## Calculated change in volume per atom, maximum atomic spin moment and substitution energy for vanadium-doped crystals

Below are change in volume per atom, maximum atomic spin moment and substitution energy of 11 vanadium-doped crystals. None of the values is measured. They were computed in the unnamed code with rVV10.

| crystal | crystal structure | defect | change in volume (%) | max. spin moment of an atom (μB) | substitution energy (eV) |
|---|---|---|---|---|---|
| ZrSnS4 | P-3m1 | V-doped, cell of 24 atoms | -2.756 | 1.0 | 2.88 |
| Sb2S3 | Pnma | V-doped, cell of 40 atoms | -2.449 | 1.8 | -0.55 |
| Hf5Te3Se7 | P3m1 | V-doped, cell of 45 atoms | -1.066 | 1.6 | 1.87 |
| TiS2 | CdI2 type | V-doped, cell of 27 atoms | -0.779 | 0.8 | 1.63 |
| NbS2 | P6_3/mmc | V-doped, cell of 24 atoms | -0.747 | 1.1 | 0.64 |
| TaSe2 | P-6m2 | V-doped, cell of 36 atoms | -0.238 | 1.5 | 0.27 |
| SiSe2 | Ibam | V-doped, cell of 36 atoms | -0.221 | 1.0 | -0.25 |
| TaMo4Se10 | P1 | V-doped, cell of 30 atoms | -0.187 | 0.5 | -0.06 |
| Pt5Se8S2 | Cm | V-doped, cell of 30 atoms | 0.244 | 1.4 | -0.40 |
| SiS2 | CdI2 type | V-doped, cell of 27 atoms | 0.445 | 0.9 | -0.44 |
| GeS2 | P4_2/nmc | V-doped, cell of 24 atoms | 0.476 | 0.8 | -1.17 |

The trend is negative. A larger change in volume per atom usually comes with a lower substitution energy. Not every pair fits. For V-doped TaSe2, the change in volume per atom is -0.238 %, larger than the -2.449 % of V-doped Sb2S3. Its substitution energy of 0.27 eV is higher than the -0.55 eV of V-doped Sb2S3. The change in volume per atom spans from -2.756 % for V-doped ZrSnS4 to 0.476 % for V-doped GeS2. The defect energies are for neutral defects. Atoms are exchanged with the pure elements.